### Computed work function and density of states near the Fermi level for films that contain copper

We ran LDA in SIESTA on 8 films that contain copper. What came out is the work function and density of states near the Fermi level you see in the table. Before these runs, the structures had already been relaxed, using PBE.

```json
[
  {"crystal": "Ca3Cu2Cl2O4(101)", "crystal structure": "I4/mmm", "film": "11.4 Å", "work function (eV)": 5.33, "DOS within 0.2 eV of the Fermi level (states/eV per atom)": 0.23},
  {"crystal": "Cu2Pd(0001)", "crystal structure": "–", "film": "13 Å, Pd at the surface", "work function (eV)": 5.67, "DOS within 0.2 eV of the Fermi level (states/eV per atom)": 0.41},
  {"crystal": "ZrCuSiAs(100)", "crystal structure": "P4/nmm", "film": "7.3 Å", "work function (eV)": 4.60, "DOS within 0.2 eV of the Fermi level (states/eV per atom)": 0.50},
  {"crystal": "CuAuSn2(010)", "crystal structure": "Imm2", "film": "5.3 Å", "work function (eV)": 4.45, "DOS within 0.2 eV of the Fermi level (states/eV per atom)": 0.60},
  {"crystal": "MnZn2Cu(110)", "crystal structure": "P4/mmm", "film": "5.8 Å", "work function (eV)": 4.09, "DOS within 0.2 eV of the Fermi level (states/eV per atom)": 0.64},
  {"crystal": "Al3CuPt(11-20)", "crystal structure": "P3m1", "film": "6.4 Å", "work function (eV)": 4.59, "DOS within 0.2 eV of the Fermi level (states/eV per atom)": 0.34},
  {"crystal": "AlCu3(110)", "crystal structure": "Fm-3m", "film": "8.3 Å", "work function (eV)": 4.74, "DOS within 0.2 eV of the Fermi level (states/eV per atom)": 0.34},
  {"crystal": "SrCu4As2(10-10)", "crystal structure": "R-3m", "film": "4.9 Å", "work function (eV)": 4.03, "DOS within 0.2 eV of the Fermi level (states/eV per atom)": 0.58}
]
```

The density of states near the Fermi level runs from 0.23 states/eV per atom for Ca3Cu2Cl2O4(101) up to 0.64 states/eV per atom for MnZn2Cu(110). The density of states near the Fermi level and the work function mostly pull in opposite directions. The crystals with the higher density of states near the Fermi level tend to have the smaller work function. Here's an exception. The density of states near the Fermi level of Cu2Pd(0001), 0.41 states/eV per atom, is higher than the 0.34 states/eV per atom of Al3CuPt(11-20). Even so, the work function of Cu2Pd(0001) is larger: 5.67 eV, where Al3CuPt(11-20) has 4.59 eV.